Density of states near the Fermi level, formation energy, density and mean nearest-neighbour distance of crystals that contain iron from calculation

The following table gives calculated values of density of states near the Fermi level, formation energy, density and mean nearest-neighbour distance for 13 crystals that contain iron. The calculations were carried out in SIESTA at the LDA level.

| crystal | DOS within 0.2 eV of the Fermi level (states/eV per atom) | formation energy (eV/atom) | density (g/cm³) | mean nearest-neighbour distance (Å) |
|---|---|---|---|---|
| SrFePbBi (I4/mmm) | 1.21 | −0.075 | 9.0 | 2.94 |
| FeCoPt (C2/m) | 1.11 | −0.010 | 14.2 | 2.52 |
| MnFePdPt (Pmm2) | 1.08 | −0.029 | 13.0 | 2.63 |
| FeNi (Pmm2) | 1.07 | 0.001 | 9.1 | 2.43 |
| FeCo2Ni (P2/m) | 1.04 | −0.001 | 9.5 | 2.43 |
| Fe2CoPd (P4/mmm) | 1.04 | 0.089 | 9.9 | 2.53 |
| Fe3Sn (Cu3Au type) | 0.93 | 0.151 | 9.3 | 2.62 |
| FeRu2Sn (Heusler) | 0.76 | 0.099 | 10.9 | 2.65 |
| VFeO4 (Cmmm) | 0.72 | −2.304 | 5.3 | 1.85 |
| FeCoB2 (Pmc2_1) | 0.67 | −0.516 | 7.6 | 1.95 |
| FeRuBi2O6 (R3) | 0.66 | −1.421 | 9.6 | 2.06 |
| HfFeNiSi2 (Cccm) | 0.56 | −0.803 | 9.0 | 2.32 |
| NbFeSn2O6 (P4/mmm) | 0.34 | −2.022 | 6.8 | 2.05 |

The calculated formation energy reaches its largest value for Fe3Sn, namely 0.151 eV/atom, and its smallest for VFeO4, namely −2.304 eV/atom. On the whole, the mean nearest-neighbour distance is larger where the formation energy is higher, even if not every pair of crystals follows this pattern. Not all crystals follow the trend, as FeNi and SrFePbBi show. The formation energy is higher for FeNi (0.001 eV/atom versus −0.075 eV/atom), but the mean nearest-neighbour distance of FeNi, 2.43 Å, is smaller than that of SrFePbBi, 2.94 Å. The same kind of deviation also occurs for FeCo2Ni relative to MnFePdPt, where a higher formation energy (−0.001 eV/atom versus −0.029 eV/atom) is accompanied by a mean nearest-neighbour distance that is smaller (2.43 Å versus 2.63 Å). For the 3 crystals that contain oxygen, the mean formation energy is −1.916 eV/atom, and for all other crystals in the table it is −0.109 eV/atom.